### Transverse speed of sound and Young's modulus of crystals of space group Fm-3m

Calculations with PBE in CP2K 2026.2 give the transverse speed of sound and Young's modulus of the 18 crystals of space group Fm-3m listed here. The mean atomic mass requires no calculation beyond the formula, so it is not a computed result.

| crystal | mean atomic mass (u) | transverse speed of sound (km/s) | Young's modulus (GPa) |
|---|---|---|---|
| K2ReI6 | 113.98 | 0.98 | 11.2 |
| Rb2TeBr6 | 86.44 | 1.14 | 12.4 |
| Rb2SnBr6 | 85.45 | 1.15 | 12.9 |
| K2WCl6 | 52.75 | 1.43 | 16.6 |
| ZrZn3 | 71.84 | 1.89 | 71.0 |
| Cs2SrPbF6 | 67.46 | 1.96 | 47.5 |
| LiRePb2O6 | 70.35 | 2.01 | 96.7 |
| Ba6SnPbO2 | 118.19 | 2.11 | 60.9 |
| Ba2HfTiS6 | 69.34 | 2.17 | 61.9 |
| RbKCu2F6 | 36.56 | 2.71 | 83.0 |
| Sr6BiSbN2 | 88.45 | 2.73 | 88.4 |
| Sr6BiPN2 | 79.37 | 2.86 | 90.8 |
| Mg7Ta | 43.89 | 2.92 | 72.5 |
| Ba2HfPbO6 | 75.63 | 3.18 | 199.8 |
| K2MgZnF6 | 28.19 | 3.30 | 92.8 |
| Mg7Nb | 32.88 | 3.35 | 70.7 |
| BaSrZr2O6 | 50.34 | 4.02 | 225.7 |
| K2NbSbO6 | 38.89 | 4.74 | 263.0 |

The highest transverse speed of sound in the table belongs to K2NbSbO6 (4.74 km/s), the lowest to K2ReI6 (0.98 km/s). As a rule, the crystals with the higher transverse speed of sound are also those whose Young's modulus is higher. Mg7Nb and LiRePb2O6 go against this tendency. The transverse speed of sound of Mg7Nb is higher (3.35 km/s against 2.01 km/s), while its Young's modulus is lower: 70.7 GPa against 96.7 GPa. On average, the transverse speed of sound is 3.21 km/s for the 5 crystals that contain oxygen and 2.20 km/s for the rest.